### Volume per atom, Young's modulus and band gap across a set of crystals of space group P-4m2

Using CP2K with LDA, the volume per atom, Young's modulus and band gap were calculated for 10 crystals of space group P-4m2. The table below shows what came out. Unlike the other columns, the mean atomic mass needs no calculation of this kind. We can work it out from the formula alone.

```
crystal     volume per atom (Å³)  Young's modulus (GPa)  mean atomic mass (u)  band gap (eV)
CdHgI4                      38.4                   17.8                 136.8           1.36
ZrTiCo2Bi2                  18.1                  162.1                 112.5           0.96
GaInSb2                     30.7                   68.2                 107.0           0.00
In4Sb3P                     31.4                   62.8                 106.9           0.00
ZrTiCo2Sb2                  17.0                  213.8                  83.4           1.01
SiGe2Sn                     23.7                  115.8                  73.0           0.19
ZrTiCo2As2                  14.7                  247.6                  67.8           1.13
AlIn3P4                     23.6                   95.3                  61.9           1.04
ZrTiCo2P2                   13.7                  267.3                  53.2           1.17
SiC3                         7.7                  648.5                  16.0           1.34
```

In this table, a larger volume per atom mostly comes with a lower Young's modulus. We should read this as a tendency, since not every pair of crystals follows it. We can see an exception when we compare SiGe2Sn with AlIn3P4. SiGe2Sn has the larger volume per atom (23.7 Å³ against 23.6 Å³), and yet its Young's modulus of 115.8 GPa is higher than the 95.3 GPa of AlIn3P4. Consider the series ZrTiCo2P2 267.3 GPa, ZrTiCo2As2 247.6 GPa, ZrTiCo2Sb2 213.8 GPa, ZrTiCo2Bi2 162.1 GPa. Only one element changes here, each time to the next one down the same group, and the Young's modulus goes down at each step. LDA usually gives volumes slightly smaller than measured ones, and so densities that are slightly too high. Calculations of this kind do not tell us whether all of these crystals can actually be made. Some of them exist only on paper.